### The volume per atom, density and band gap of crystals that contain aluminium

The table below lists the volume per atom, density and band gap of 16 crystals that contain aluminium, all calculated with PW91 in Quantum ESPRESSO 7.5.

```
crystal,volume per atom (Å³),density (g/cm³),band gap (eV)
AlN (wurtzite),10.650,3.196,4.047
Al3BN4 (P-43m),9.395,3.265,3.397
Al4GaP5 (I-4m2),20.903,2.642,1.629
AlInP2 (P-4m2),23.467,3.604,1.534
Al3AsP2 (P3m1),21.689,2.779,1.388
AlSb (wurtzite),30.019,4.114,0.941
AlInAsP (Pmm2),24.799,4.146,0.882
ScAlN2 (R-3m),9.973,4.161,0.834
AlInAs2 (P-4m2),26.220,4.618,0.484
YAlN2 (P4/mmm),12.259,4.873,0.318
AlRu (CsCl type),13.551,7.846,0.000
VAl3 (I4/mmm),14.727,3.718,0.000
NbAl3 (I4/mmm),16.008,4.509,0.000
Ta3Al5 (Pmmm),16.422,8.567,0.000
AlCu (NiAs type),15.566,4.829,0.000
Ti2AlC (P6_3/mmc),13.985,3.999,0.000
```

The density and the band gap tend to move in opposite directions: a higher density mostly goes with a smaller band gap. The trend does not hold for AlInAs2 and VAl3. Although the density of AlInAs2 is higher (4.618 g/cm³ against 3.718 g/cm³), its band gap of 0.484 eV is larger than the 0.000 eV of VAl3.